We calculate the change in volume per atom and distance to the site's neighbours of 9 silicon-doped crystals with PET-OMat-S+D3(BJ), using UPET 0.3.1, and collect the values in the table below.

```
crystal  crystal structure                                                                defect  change in volume (%)  mean distance to neighbours (Å)
InAs                 I-4m2     Si-doped, −3% biaxial strain in the (001) plane, cell of 32 atoms                  −0.1                             2.54
Al2SbAs                R3m  Si-doped, +1.5% biaxial strain in the (0001) plane, cell of 28 atoms                  −0.3                             2.54
CdS            zinc blende                                            Si-doped, cell of 32 atoms                  −0.2                             2.45
BiBr3                 C2/m                                            Si-doped, cell of 32 atoms                  −2.6                             2.44
Ge                P6_3/mmc                                            Si-doped, cell of 32 atoms                  −0.6                             2.43
Ga2SbP               P-4m2                                            Si-doped, cell of 32 atoms                   0.2                             2.41
MoS2              P6_3/mmc                                            Si-doped, cell of 24 atoms                   0.2                             2.33
BP                wurtzite                                            Si-doped, cell of 36 atoms                   0.6                             2.00
C                  diamond                                            Si-doped, cell of 54 atoms                   2.9                             1.73
```

The table shows a general tendency for the distance to the site's neighbours to decrease as the change in volume per atom increases, although not in every case. An exception is Si-doped InAs: its change in volume per atom of −0.1 % is larger than that of Si-doped Ge (−0.6 %), while its distance to the site's neighbours of 2.54 Å is larger than that of Si-doped Ge (2.43 Å).